## Computed volume per atom, lattice thermal conductivity at 300 K and density of crystals that contain antimony

I ran PET-OMAD-S+D3(BJ) calculations in UPET 0.3.1 for 9 crystals that contain antimony, and the table gives their volume per atom, lattice thermal conductivity at 300 K and density. Mean atomic masses are taken from the formulas and are not calculated results.

| crystal | mean atomic mass (u) | volume per atom (Å³) | lattice thermal conductivity at 300 K (W/(m K)) | density (g/cm³) |
|---|---|---|---|---|
| B2SbAs (P-4m2) | 55 | 15.23 | 188.7 | 5.95 |
| Ga8SbP7 (F-43m) | 56 | 20.45 | 28.7 | 4.55 |
| Ga2SbP (P-4m2) | 73 | 23.23 | 22.8 | 5.22 |
| ScNiSb (half-Heusler) | 75 | 17.60 | 15.6 | 7.09 |
| Ga8Sb7P (F-43m) | 90 | 26.38 | 15.3 | 5.67 |
| Al3InSb4 (Pmm2) | 85 | 29.36 | 12.2 | 4.83 |
| Ca3SbN (Pm-3m) | 51 | 21.16 | 7.1 | 4.02 |
| BaMg2Sb2 (P-3m1) | 86 | 30.12 | 6.6 | 4.73 |
| CaMg2Sb2 (P-3m1) | 66 | 26.32 | 6.3 | 4.19 |

In this set, B2SbAs has the highest lattice thermal conductivity at 300 K and CaMg2Sb2 the lowest lattice thermal conductivity at 300 K, with values of 188.7 W/(m K) and 6.3 W/(m K). The volume per atom and the lattice thermal conductivity at 300 K tend to move in opposite directions in this set. Against this trend, Ga8Sb7P has a lattice thermal conductivity at 300 K of 15.3 W/(m K), which is higher than the 7.1 W/(m K) of Ca3SbN, although its volume per atom of 26.38 Å³ is larger than the 21.16 Å³ of Ca3SbN.